These are calculated values, not measured ones: band gaps for 8 crystals that contain hafnium, computed with HSE06 using VASP. Before these calculations, the structures had been relaxed with r2SCAN. The mean atomic mass column needs no calculation, since it is fixed by the formula.

| crystal | structure | mean atomic mass (u) | band gap (eV) |
|---|---|---|---|
| HfPtSi | Pnma | 133.9 | 0.00 |
| Ba2SrHf4PbO12 | I4/mmm | 73.8 | 5.25 |
| HfO2 | P4_2/nmc | 70.2 | 6.38 |
| ZrHfN2O | I4mm | 62.7 | 2.85 |
| Ba2HfTiO6 | P4mm | 59.7 | 3.96 |
| Sr2HfGeO6 | Fm-3m | 52.2 | 6.41 |
| HfTiO4 | Pc | 48.4 | 4.83 |
| ZrHfTi2O8 | C2/m | 41.1 | 3.59 |

Of all entries, Sr2HfGeO6 has the largest band gap (6.41 eV), while the band gap of HfPtSi is smallest (0.00 eV). I could not find a consistent link between the band gap and the mean atomic mass in these data.

Calculations of this kind do not show whether all of these crystals can be made, and some of them exist only on paper.